**Crystals of space group Cmcm that contain boron: density of states near the Fermi level, volume per atom and lattice parameter b**

The table below lists the density of states near the Fermi level, volume per atom and lattice parameter b of 6 crystals of space group Cmcm that contain boron. All values were calculated with rSCAN in VASP.

| crystal | DOS within 0.2 eV of the Fermi level (states/eV per atom) | volume per atom (Å³) | b (Å) |
|---|---|---|---|
| Re3B | 0.541 | 12.34 | 9.3500 |
| HfB | 0.430 | 12.83 | 9.1125 |
| NbB | 0.233 | 11.52 | 8.7742 |
| MoB | 0.422 | 10.32 | 8.5035 |
| TiB | 0.482 | 10.55 | 8.4578 |
| CrB | 0.615 | 8.21 | 7.7947 |

The lattice parameter b ranges from 7.7947 Å for CrB up to 9.3500 Å for Re3B. The lattice parameter b and the volume per atom seem to follow each other: in most cases, a crystal with a larger lattice parameter b also has a larger volume per atom. An exception is Re3B: its lattice parameter b is larger than that of HfB (9.3500 Å against 9.1125 Å), yet its volume per atom is smaller (12.34 Å³ against 12.83 Å³).